### Crystals that contain indium: Fermi velocity and density of states near the Fermi level

Values for Fermi velocity and density of states near the Fermi level of 10 crystals that contain indium come from PBE calculations run in GPAW. Relaxation was done separately, with PBEsol.

```
crystal   structure  mean Fermi velocity (×10⁵ m/s)  DOS within 0.2 eV of the Fermi level (states/eV per atom)
InSi          I-4m2                            10.3                                                      0.474
InAg2          R-3m                            11.5                                                      0.310
InSn           C2/m                            13.4                                                      0.451
LuZnInNi      F-43m                             5.1                                                      0.461
InBi           Immm                            11.6                                                      0.440
MgIn         P4/mmm                            13.0                                                      0.392
InAgBi         Imm2                            10.0                                                      0.418
InAu           Imma                            10.5                                                      0.272
InBSb2         P3m1                             4.9                                                      0.238
InAgSO         P3m1                             2.9                                                      0.393
```

At 13.4 ×10⁵ m/s, the Fermi velocity of InSn is the highest here. The Fermi velocity of InAgSO, 2.9 ×10⁵ m/s, is the lowest. The density of states near the Fermi level says little about the Fermi velocity here. The density of states near the Fermi level of MgIn and InAgSO is nearly the same, 0.392 states/eV per atom vs 0.393 states/eV per atom, while the Fermi velocity is 13.0 ×10⁵ m/s vs 2.9 ×10⁵ m/s.